Crystals of space group I-4m2 and their calculated formation energy, mean nearest-neighbour distance and density

We calculated the formation energy, mean nearest-neighbour distance and density of 12 crystals of space group I-4m2 with PBEsol, using VASP 6.6.1, and the results are collected in the following table. The mean atomic mass listed in the table follows from the composition and requires no calculation.

```
crystal    formation energy (eV/atom)  mean nearest-neighbour distance (Å)  mean atomic mass (u)  density (g/cm³)
AlGa2Bi3                        0.074                               2.7432                 132.2            6.898
CdHg4Se5                       −0.269                               2.6545                 131.0            7.534
Y2MoGeS8                       −1.018                               2.2948                  50.2            3.442
B7AsN6                         −0.891                               1.6206                  16.8            3.912
Hf3W2C5                         0.005                               2.0720                  96.3           11.222
Al2In2BN5                      −0.561                               1.9090                  36.4            5.392
Y2AsPSe8                       −0.691                               2.4094                  76.3            4.575
ScGaGeSe4                      −0.718                               2.6593                  71.9            5.425
Ca2LaTaN4                      −1.250                               2.2484                  57.0            6.730
GaGeSbTe4                      −0.027                               2.8911                 110.6            6.448
Si4Ge5Pb                        0.115                               2.4376                  68.3            4.940
HfCoPtSi2                      −0.822                               2.4162                  97.7           11.381
```

Of all entries, HfCoPtSi2 shows the highest density, 11.381 g/cm³, and Y2MoGeS8 the lowest, 3.442 g/cm³. For most of the crystals, a higher density goes together with a higher mean atomic mass. One departure from the trend involves Ca2LaTaN4 and Y2AsPSe8: Ca2LaTaN4 has the higher density of the two (6.730 g/cm³ versus 4.575 g/cm³) but the lower mean atomic mass (57.0 u versus 76.3 u). That Y2AsPSe8 is less dense than Ca2LaTaN4 while having heavier atoms is explained by the volume per atom, which is 27.7 Å³ for Y2AsPSe8 against 14.1 Å³ for Ca2LaTaN4. Because density is the mean atomic mass over the volume per atom, the larger volume fully accounts for the result.